Crystals of three elements: density, maximum zone-centre phonon frequency without LO shift and band gap

For 9 crystals of three elements, the following table gives the density, maximum zone-centre phonon frequency without LO shift and band gap as calculated with TPSS in VASP 6.6.1. The mean atomic mass is not a result of the calculations. It follows directly from the formula.

```
crystal	structure	mean atomic mass (u)	density (g/cm³)	max. phonon at Γ, no LO shift (cm⁻¹)	band gap (eV)
Mg4HfN4	P-43m	36.9	4.6	665.06	2.31
ScAlN2	R-3m	25.0	4.2	678.64	0.78
GaAlSb2	P-4m2	85.1	4.8	319.03	0.49
Ga2SbAs	P-4m2	84.0	5.3	224.06	0.00
Mg4ZrN4	P-43m	27.2	3.4	654.48	2.45
HfTeF2	P4/mmm	86.0	6.0	432.28	0.19
GeSnO4	Cmmm	42.6	6.4	780.17	0.88
Ca3TeC	Pm-3m	52.0	3.4	347.30	0.00
Ba2AgSb	Heusler	126.1	5.8	92.21	0.21
```

The mean atomic mass and the maximum zone-centre phonon frequency without LO shift mostly pull in opposite directions here: a higher mean atomic mass usually comes with a lower maximum zone-centre phonon frequency without LO shift. Not all crystals follow this pattern. The mean atomic mass is higher for HfTeF2 (86.0 u) than for Ga2SbAs (84.0 u), whereas the maximum zone-centre phonon frequency without LO shift of HfTeF2 (432.28 cm⁻¹) is higher than that of Ga2SbAs (224.06 cm⁻¹). No crystal here goes above the maximum zone-centre phonon frequency without LO shift of GeSnO4, which is 780.17 cm⁻¹, or below that of Ba2AgSb, which is 92.21 cm⁻¹. On average, the maximum zone-centre phonon frequency without LO shift is 211.77 cm⁻¹ for the 3 crystals that contain antimony and 592.99 cm⁻¹ for the rest.